### Point defects in crystals that contain niobium, distance to the site's neighbours and density of states near the Fermi level

The distance to the site's neighbours and density of states near the Fermi level in this table come from LDA calculations in VASP and cover 11 point defects in crystals that contain niobium.

| crystal | crystal structure | defect | mean distance to neighbours (Å) | DOS within 0.4 eV of the Fermi level (states/eV per atom) |
|---|---|---|---|---|
| Nb3B2 | P4/mbm | C-doped, cell of 30 atoms | 1.7657 | 0.300 |
| Nb2Cr2CN | P4mm | Co-doped, cell of 24 atoms | 1.8804 | 0.567 |
| Nb2AlMo2C3 | P6_3/mmc | 25% W | 2.0724 | 0.460 |
| NbSiC2 | P6_3mc | Sb-doped, cell of 32 atoms | 2.1213 | 0.412 |
| BaSrNb2O6 | P4/mmm | 8.33% F | 2.1246 | 0.254 |
| HfNbN2 | P-3m1 | Bi-doped, cell of 32 atoms | 2.3938 | 0.264 |
| TiNbCo4 | F-43m | Au-doped, cell of 24 atoms | 2.4399 | 1.343 |
| TaNbC2 | P-6m2 | Cl-doped, cell of 32 atoms | 2.5106 | 0.378 |
| NbRu3 | Cu3Au type | 16.7% Co | 2.6822 | 1.075 |
| Nb | bcc | 3.12% Mn | 2.7132 | 1.212 |
| NbAl3 | I4/mmm | Zr-doped, cell of 36 atoms | 2.8270 | 0.191 |

Distance to the site's neighbours ranges from 1.7657 Å for C-doped Nb3B2 up to 2.8270 Å for Zr-doped NbAl3. Knowing the distance to the site's neighbours of a crystal here tells you little about its density of states near the Fermi level.